The following table summarizes the mean nearest-neighbour distance, density and formation energy of 8 crystals of space group Amm2, as calculated with MACE at the MACE-MPA-0 level.

```
crystal   mean nearest-neighbour distance (Å)  density (g/cm³)  formation energy (eV/atom)
CsNbO3                                  2.108             4.51                      −2.470
TaW2N3                                  2.177            16.06                      −0.527
Sr4In2PN                                2.852             4.32                      −0.599
KNbO3                                   2.092             4.35                      −2.603
Si5C3                                   1.859             2.90                       0.338
Al3BAs4                                 2.303             3.84                      −0.206
RbNbO3                                  2.100             5.15                      −2.525
Mg14HfSn                                3.081             2.94                      −0.005
```

The lowest formation energy is obtained for KNbO3, with −2.603 eV/atom, and the highest for Si5C3, with 0.338 eV/atom. A higher density is generally accompanied by a lower formation energy, although the trend is not strict. An exception is found for TaW2N3 and KNbO3. The density of TaW2N3 is higher (16.06 g/cm³ against 4.35 g/cm³), yet its formation energy is higher (−0.527 eV/atom against −2.603 eV/atom). A steady increase of the formation energy is observed down the group in the series KNbO3 −2.603 eV/atom, RbNbO3 −2.525 eV/atom, CsNbO3 −2.470 eV/atom. Nearly the same density is calculated for Sr4In2PN (4.32 g/cm³) and KNbO3 (4.35 g/cm³), while the values of the formation energy, −0.599 eV/atom and −2.603 eV/atom, are clearly different. The mean formation energy amounts to −2.533 eV/atom for the 3 crystals that contain niobium and to −0.200 eV/atom for the others.